Computed density, mean nearest-neighbour distance and formation energy of crystals that contain hafnium

Below are the density, mean nearest-neighbour distance and formation energy of 16 crystals that contain hafnium. None of these numbers are measured. They come from PBEsol calculations done in VASP. Keep in mind that the average atomic mass is simply worked out from the formula and involves no calculation of the crystal.

| crystal | structure | mean atomic mass (u) | density (g/cm³) | mean nearest-neighbour distance (Å) | formation energy (eV/atom) |
|---|---|---|---|---|---|
| HfZn | CsCl type | 121.94 | 11.7 | 2.82 | -0.217 |
| ZrHfMo4 | F-43m | 108.92 | 10.2 | 2.81 | -0.149 |
| HfTiGe2 | Pmma | 92.90 | 9.1 | 2.68 | -0.525 |
| Hf3NbAlSi3 | Pm | 92.45 | 9.2 | 2.55 | -0.745 |
| ZrHfSeC | R3m | 90.17 | 9.4 | 2.41 | -1.216 |
| Sr3ZrHf2O9 | P-3m1 | 57.00 | 6.8 | 2.22 | -3.436 |
| SrCaHfSnO6 | F-43m | 52.09 | 6.5 | 2.20 | -2.853 |
| HfNb5CN5 | P4mm | 60.42 | 9.3 | 2.17 | -1.261 |
| HfTi2CN2 | Immm | 52.37 | 8.5 | 2.16 | -1.629 |
| BaSrHfTiO6 | P4mm | 54.73 | 6.9 | 2.15 | -3.352 |
| HfMo5N6 | P-6m2 | 61.86 | 10.2 | 2.15 | -0.597 |
| HfTi4N5 | R-3m | 44.00 | 7.5 | 2.13 | -1.938 |
| HfTi5O6 | P-6 | 42.82 | 6.8 | 2.02 | -2.737 |
| HfTiO4 | I-4m2 | 48.39 | 6.4 | 1.98 | -3.382 |
| ZrHfGe2O8 | P-4m2 | 45.25 | 6.1 | 1.93 | -2.584 |
| HfGeO4 | I4_1/a | 52.52 | 8.6 | 1.84 | -2.749 |

The density and the formation energy broadly move together here. A higher density usually means a higher formation energy, though not in every case. BaSrHfTiO6 goes against this. Its density is higher than that of ZrHfGe2O8 (6.9 g/cm³ against 6.1 g/cm³), yet its formation energy is lower (-3.352 eV/atom against -2.584 eV/atom). If you take only the 7 crystals that contain oxygen, their mean density is 6.9 g/cm³. For the others it is 9.5 g/cm³. The density is highest for HfZn, with 11.7 g/cm³, and lowest for ZrHfGe2O8, with 6.1 g/cm³.